Using PBE+D3(BJ) in GPAW, we calculated the formation energies of 9 crystals of space group C2/m, and the results are listed below. Mean atomic mass needs no calculation of the crystal. It is fixed by the formula.

\begin{tabular}{lrr}
\hline
crystal & mean atomic mass (u) & formation energy (eV/atom) \\
\hline
Sb2Te2O & 102.94 & -0.468 \\
ZnSnO3 & 46.42 & -1.480 \\
TiSnSe4 & 80.41 & -0.680 \\
BiSbTe2S & 123.60 & -0.272 \\
Ti3Br2Cl4F6 & 37.28 & -2.400 \\
Bi2Sb2Te5Se & 137.85 & -0.195 \\
Mg2BrCl3 & 39.14 & -1.946 \\
PSeS & 47.34 & -0.024 \\
Zr2TiTaSe8 & 86.92 & -1.135 \\
\hline
\end{tabular}

The highest formation energy in the table belongs to PSeS (-0.024 eV/atom). The lowest formation energy belongs to Ti3Br2Cl4F6 (-2.400 eV/atom). In most cases, the crystals with a higher mean atomic mass also show a higher formation energy. Exceptions exist. For Sb2Te2O, the mean atomic mass is 102.94 u and the formation energy -0.468 eV/atom, for PSeS they are 47.34 u and -0.024 eV/atom, so the mean atomic mass of Sb2Te2O is higher while its formation energy is lower. Of the crystals listed, 3 contain tellurium. Their mean formation energy is -0.312 eV/atom, while the others have a mean of -1.278 eV/atom. A similar mean atomic mass does not guarantee a similar formation energy. For ZnSnO3 the values are 46.42 u and -1.480 eV/atom, for PSeS they are 47.34 u and -0.024 eV/atom.